## Table of density, reflectance at 589 nm, formation energy and effective electron mass for crystals that contain barium

Below are 15 crystals that contain barium with their density, reflectance at 589 nm, formation energy and effective electron mass. All values were calculated with r2SCAN using VASP.

```
crystal,structure,density (g/cm³),reflectance at 589 nm (%),formation energy (eV/atom),electron mass (mₑ)
BaHfP2O8,P-3m1,4.70,6.9,-3.1745,0.7
BaHfAs2O8,P-3m1,5.08,8.1,-2.4473,0.5
BaHfN2O8,P-3m1,4.89,8.7,-1.4349,0.7
BaHfSb2O8,P-3m1,5.34,9.5,-2.2881,0.4
Ba2SnO4,I4/mmm,6.59,11.9,-2.6528,0.4
BaSnO3,cubic perovskite,7.14,14.1,-2.5039,0.2
Ba3CdO4,Amm2,6.08,15.6,-2.3436,0.3
Ba2TaBiO6,R-3,7.99,16.7,-2.8085,0.5
Ba2TaBiO6,C2/m,7.99,16.7,-2.8090,0.5
Ba2HfTiO6,P4/mmm,7.27,16.7,-3.5924,0.7
Ba3AsPS8,P3m1,3.74,18.3,-1.4071,0.4
BaTiO3,P4mm,5.91,19.0,-3.4546,0.7
Ba2TaAsO6,Fm-3m,7.29,19.1,-2.7192,0.7
Ba3As2S8,P-3m1,3.86,19.1,-1.3106,0.4
BaSrSb2O6,Cm,6.34,31.6,-2.2541,0.3
```

The reflectance at 589 nm doesn't follow the density in any obvious pattern across this table. The highest reflectance at 589 nm in the table belongs to BaSrSb2O6, at 31.6 %, and the lowest reflectance at 589 nm belongs to BaHfP2O8, at 6.9 %. Here the reflectance at 589 nm doesn't follow a steady trend as one element moves down its group: BaHfN2O8 8.7 %, BaHfP2O8 6.9 %, BaHfAs2O8 8.1 %, BaHfSb2O8 9.5 %.